Listed below are 11 crystals that contain tantalum with their transverse speed of sound, longitudinal speed of sound, mean nearest-neighbour distance and density. All values were calculated with EAM in LAMMPS.

```
crystal    structure  transverse speed of sound (km/s)  longitudinal speed of sound (km/s)  mean nearest-neighbour distance (Å)  density (g/cm³)
TaW5            Cmmm                               2.7                                 5.0                                 2.74           18.870
Ta2Pt         I4/mcm                               1.9                                 4.0                                 2.68           17.323
Ta8NiPt3        P422                               1.8                                 3.9                                 2.65           16.828
TaW2Mo          P2/m                               2.7                                 5.1                                 2.75           16.438
Ta8Ni3Pt        P422                               1.8                                 3.9                                 2.57           15.732
Ta4Co2WMo     P4/nmm                               1.9                                 4.0                                 2.74           14.646
Ta3Mo2          R-3m                               2.5                                 4.8                                 2.76           14.342
Ta3Mo5         Im-3m                               2.7                                 5.3                                 2.77           12.949
TaPd8         I4/mmm                               1.6                                 4.1                                 2.76           12.573
TaAl6Cu       P4/mmm                               2.2                                 4.8                                 2.80            5.265
TaAl10Cu         R-3                               2.3                                 5.1                                 2.82            4.331
```

A tendency can be seen for the transverse speed of sound to be higher where the longitudinal speed of sound is higher. Against this tendency, TaPd8 has a higher longitudinal speed of sound than Ta2Pt (4.1 km/s against 4.0 km/s) and still a lower transverse speed of sound (1.6 km/s against 1.9 km/s). Averaged over the 3 crystals that contain platinum, the longitudinal speed of sound comes to 3.9 km/s. The other crystals give a mean of 4.8 km/s.